The table below lists minimum direct gaps for 6 crystals that contain lutetium, calculated with LDA in FLEUR MaX-R8.1. Unlike the other columns, mean atomic mass follows from the formula and was not calculated.

\begin{tabular}{lrrr}
\hline
crystal & structure & mean atomic mass (u) & minimum direct gap (eV) \\
\hline
Lu3GaInN5 & R3m & 78 & 1.5 \\
LaLuO3 & P3m1 & 72 & 4.3 \\
LuYO3 & P3m1 & 62 & 4.5 \\
LuAl2BiO6 & P4/mmm & 53 & 2.9 \\
LaLuAl2O6 & R32 & 46 & 4.9 \\
LuSc2AlO6 & R3 & 39 & 4.6 \\
\hline
\end{tabular}

Of all entries, LaLuAl2O6 has the largest minimum direct gap, at 4.9 eV. Lu3GaInN5 has the smallest, at 1.5 eV. In most cases, the crystal with the larger minimum direct gap has the lower mean atomic mass. The tendency breaks for LaLuO3 and LuAl2BiO6. Although the minimum direct gap of LaLuO3 (4.3 eV) is larger than that of LuAl2BiO6 (2.9 eV), the mean atomic mass of LaLuO3 (72 u) is higher than that of LuAl2BiO6 (53 u).